For 11 films with (11-20) faces, the table gives the work function, maximum atomic spin moment and mean nearest-neighbour distance as calculated in the unnamed plane-wave code at the PBE level.

| crystal | crystal structure | film | work function (eV) | max. spin moment of an atom (μB) | mean nearest-neighbour distance (Å) |
|---|---|---|---|---|---|
| TiWCN(11-20) | P3m1 | 8.7 Å | 4.2 | 0.198 | 2.0875 |
| Ni2Cu5(11-20) | R-3m | 3.8 Å | 4.4 | 0.608 | 2.4279 |
| Co3Ag2Pd(11-20) | – | 8 Å, Pd at the surface | 4.4 | 1.956 | 2.5100 |
| Co2Ni3Cu2(11-20) | R3m | 3.7 Å | 4.5 | 1.964 | 2.3733 |
| Co2Pt3Ir(11-20) | – | 8 Å, Ir at the surface | 5.1 | 1.991 | 2.5808 |
| CoPt(11-20) | R-3m | 4.1 Å | 5.0 | 2.075 | 2.5042 |
| CoRh(11-20) | WC type | 6.6 Å | 4.4 | 2.086 | 2.4794 |
| Hf5Mn2Al3(11-20) | – | 8 Å, Mn at the surface | 3.3 | 2.848 | 2.7087 |
| CrNiTe2(11-20) | – | 8 Å, Te at the surface | 4.6 | 3.027 | 2.5880 |
| TiMnSbAs(11-20) | P3m1 | 3.7 Å | 5.0 | 3.605 | 2.5411 |
| CaEu(11-20) | WC type | 7.8 Å | 2.6 | 7.108 | 3.8255 |

CaEu(11-20) has the largest maximum atomic spin moment in the table, 7.108 μB, and TiWCN(11-20) has the smallest maximum atomic spin moment, 0.198 μB. There is a tendency for the maximum atomic spin moment to be larger when the mean nearest-neighbour distance is larger. Co3Ag2Pd(11-20) and CoRh(11-20) go against this tendency. Co3Ag2Pd(11-20) has the larger mean nearest-neighbour distance (2.5100 Å against 2.4794 Å), yet its maximum atomic spin moment is smaller: 1.956 μB against 2.086 μB.